# Lattice parameter a and density for a set of crystals of space group P3m1 that contain carbon

Calculated with CHGNet 0.3.0 in the chgnet package, the lattice parameter a and density of 9 crystals of space group P3m1 that contain carbon are collected in the table below.

| crystal | a (Å) | density (g/cm³) |
|---|---|---|
| Si3C | 3.273 | 2.8 |
| Si2C | 3.173 | 3.0 |
| SiC | 3.095 | 3.2 |
| Si5GeC6 | 3.120 | 3.7 |
| Si3GeC4 | 3.125 | 3.8 |
| GeSn4C3 | 3.635 | 6.4 |
| Zr3TaAl2C2 | 3.279 | 6.7 |
| Ti3WCN3 | 2.927 | 7.8 |
| TaSiSnC | 3.217 | 8.3 |

Lattice parameter a ranges from 2.927 Å for Ti3WCN3 up to 3.635 Å for GeSn4C3. Lattice parameter a and density do not appear to be related in any clear way here.

As a caveat, a calculation of this type cannot confirm that all of these crystals can be made. Some are known only on paper.